The following maximum shift of a host atom and defect formation energy of 9 point defects in crystals that contain oxygen were calculated with MACE 0.3.16 at the MACE-MPA-0 level.

```
crystal    crystal structure                                                                     defect  max. shift of a host atom (Å)  defect formation energy (eV)
HfTi2NbO8                 Cm                                          Ti interstitial, cell of 37 atoms                          2.554                           0.7
LuBi2ClO4             P4/mmm                                          Bi interstitial, cell of 33 atoms                          2.445                           4.2
BaIr2O6                P-31m                                           O interstitial, cell of 28 atoms                          0.840                           0.3
BaTiO3                  Amm2  O interstitial, +2.4% biaxial strain in the (001) plane, cell of 31 atoms                          0.591                           2.1
Ba4Ta2O9              P6_3/m                                 Ba vacancy (site 1 of 3), cell of 29 atoms                          0.354                           7.4
Mg2GeO4                P-3m1                                          Li interstitial, cell of 29 atoms                          0.277                          -1.1
CuO                 P4_2/mmc                                          Li interstitial, cell of 33 atoms                          0.224                          -0.6
HfGe2SnO8               Cmm2                          Hf-on-Ge antisite (site 2 of 2), cell of 24 atoms                          0.138                          -5.6
InBO3                   R-3c                                                B vacancy, cell of 39 atoms                          0.048                          10.1
```

The B vacancy in InBO3 has the highest defect formation energy in the table (10.1 eV), and the Hf-on-Ge antisite in HfGe2SnO8 has the lowest defect formation energy (-5.6 eV). No clear link between defect formation energy and maximum shift of a host atom appears among these crystals.

The energies refer to neutral defects and to atoms taken from or returned to the pure elements.